### Longitudinal speed of sound, transverse speed of sound and band gap for a set of crystals that contain sodium

In this exercise we examine 11 crystals that contain sodium. The table reports their longitudinal speed of sound, transverse speed of sound and band gap, each calculated with PBE as implemented in VASP 6.6.1.

```
crystal               longitudinal speed of sound (km/s)  transverse speed of sound (km/s)  band gap (eV)
NaLiSi2Ge2N6 (Cm)                                  8.393                              4.93            3.3
Na3LiBrCl3 (R3m)                                   3.496                              1.46            4.5
Na3Ag2Cl5 (C2/m)                                   3.588                              1.73            2.5
Na2AlInSi4O12 (C2)                                 7.160                              4.09            4.2
Cs2NaYF6 (Fm-3m)                                   3.534                              1.96            6.9
Na2AgSb (Cmcm)                                     3.197                              1.83            0.6
NaTiAgWO6 (R3)                                     4.892                              2.12            1.7
Cs2NaGaF6 (Fm-3m)                                  3.569                              1.92            5.8
NaLi2Ga3Se3S3 (P31m)                               4.209                              2.14            0.9
NaLi2Rh3O6 (C2/m)                                  5.656                              3.01            1.2
KNa3Te2 (P-4m2)                                    3.090                              1.60            2.0
```

Among these crystals, NaLiSi2Ge2N6 has the highest transverse speed of sound and Na3LiBrCl3 the lowest. On the whole, crystals with a higher transverse speed of sound also have a higher longitudinal speed of sound. The tendency does not hold in every case. Compare Cs2NaYF6 and Na3Ag2Cl5: the former has the higher transverse speed of sound (1.96 km/s against 1.73 km/s), but its longitudinal speed of sound is lower (3.534 km/s against 3.588 km/s).